**Films that contain arsenic compared by electron affinity and ionisation energy**

Here we compare 14 films that contain arsenic by their electron affinity and ionisation energy. All values come from calculations with PBEsol in VASP.

| crystal | crystal structure | film | electron affinity (eV) | ionisation energy (eV) |
|---|---|---|---|---|
| Al2AsP(11-20) | R3m | 15.8 Å | 4.51 | 5.482 |
| AlIn2Sb2As(010) | Imm2 | 13.3 Å | 4.11 | 4.588 |
| AlGa2Sb2As(100) | Imm2 | 8.5 Å | 4.21 | 4.681 |
| As2Te2S(010) | Cm | 5.9 Å | 4.42 | 4.443 |
| In3SbAsP(010) | Cm | 6.5 Å | 4.57 | 4.898 |
| GaInAsN(11-20) | P3m1 | 5.6 Å | 4.69 | 5.147 |
| Al4SbAs2P(11-20) | R3m | 6.1 Å | 5.14 | 5.157 |
| Al3SbAs2(11-20) | P3m1 | 6.2 Å | 5.10 | 5.149 |
| GaIn4As4P(010) | Imm2 | 6.3 Å | 4.72 | 4.852 |
| InAs(110) | – | 11 Å, As at the surface | 4.25 | 4.877 |
| Ga5SbAs2P2(100) | Imm2 | 8.0 Å | 4.10 | 4.674 |
| Ga2AsP(100) | P-4m2 | 5.9 Å | 4.97 | 5.104 |
| AlBSbAs(11-20) | R3m | 5.8 Å | 4.17 | 4.274 |
| TiRhAs(110) | half-Heusler | 8.2 Å | 4.09 | 4.223 |

The electron affinity ranges from 4.09 eV for TiRhAs(110) to 5.14 eV for Al4SbAs2P(11-20). The electron affinity and the ionisation energy tend to rise together: a larger electron affinity usually comes with a higher ionisation energy. Ga2AsP(100) runs against this tendency: its electron affinity is larger than that of Al2AsP(11-20) (4.97 eV against 4.51 eV), yet its ionisation energy is lower (5.104 eV against 5.482 eV).